Formation energy, Grüneisen parameter and heat capacity at 300 K of crystals of three elements: calculated values

This table holds calculated formation energy, Grüneisen parameter and heat capacity at 300 K for 10 crystals of three elements. The calculations used PET-OMAD-S and were run in UPET.

| crystal | structure | formation energy (eV/atom) | Grüneisen parameter at 300 K | isobaric heat capacity at 300 K (J/(K·mol of atoms)) |
|---|---|---|---|---|
| LaSnPb2 | P4/mmm | -0.443 | 2.296 | 25.9 |
| InPt5P | P4/mmm | -0.457 | 2.478 | 24.2 |
| HfPdPb | half-Heusler | -0.473 | 1.969 | 24.6 |
| LiIn2Pt | Heusler | -0.523 | 2.089 | 24.2 |
| Al2CuRh | P4/mmm | -0.661 | 2.306 | 23.3 |
| MgSc3B8 | P6/mmm | -0.697 | 1.238 | 16.4 |
| ZrPdGe | half-Heusler | -0.823 | 1.469 | 23.8 |
| SrCuP | P6_3/mmc | -0.854 | 1.009 | 23.7 |
| MgZnSe2 | P3m1 | -0.924 | 0.534 | 23.4 |
| CaRh2Si2 | I4/mmm | -1.022 | 1.503 | 22.4 |

Where the Grüneisen parameter is larger, the formation energy is mostly higher too. The tendency does not hold for Al2CuRh and HfPdPb. With 2.306 against 1.969, Al2CuRh has the larger Grüneisen parameter, but its formation energy, -0.661 eV/atom, is lower than that of HfPdPb, -0.473 eV/atom. In this set, LaSnPb2 has the highest formation energy and CaRh2Si2 the lowest formation energy, with values of -0.443 eV/atom and -1.022 eV/atom.